This table gives the lattice parameter a and formation energy of 7 crystals of space group P-62m that contain tin. The values come from PET-OMAD-S calculations run in UPET. The mean atomic mass follows directly from the formula of each crystal.

```
crystal   mean atomic mass (u)  a (Å)  formation energy (eV/atom)
LuAgSn                   133.8   7.12                      −0.538
YGaSn                     92.4   7.47                      −0.595
LuPtSn                   162.9   7.37                      −1.077
Pt6Si2Sn                 149.5   6.81                      −0.499
ScAgSn                    90.5   7.07                      −0.529
YAgSn                    105.2   7.28                      −0.662
HfAgSn                   135.0   7.01                      −0.181
```

The formation energy and the lattice parameter a tend to move in opposite directions. Where the formation energy is higher, the lattice parameter a is mostly smaller. Against the trend, the lattice parameter a of YGaSn is larger than that of LuPtSn, at 7.47 Å against 7.37 Å. This holds although the formation energy of YGaSn is higher, at −0.595 eV/atom against −1.077 eV/atom. The largest lattice parameter a in the table belongs to YGaSn, at 7.47 Å. The smallest belongs to Pt6Si2Sn, at 6.81 Å.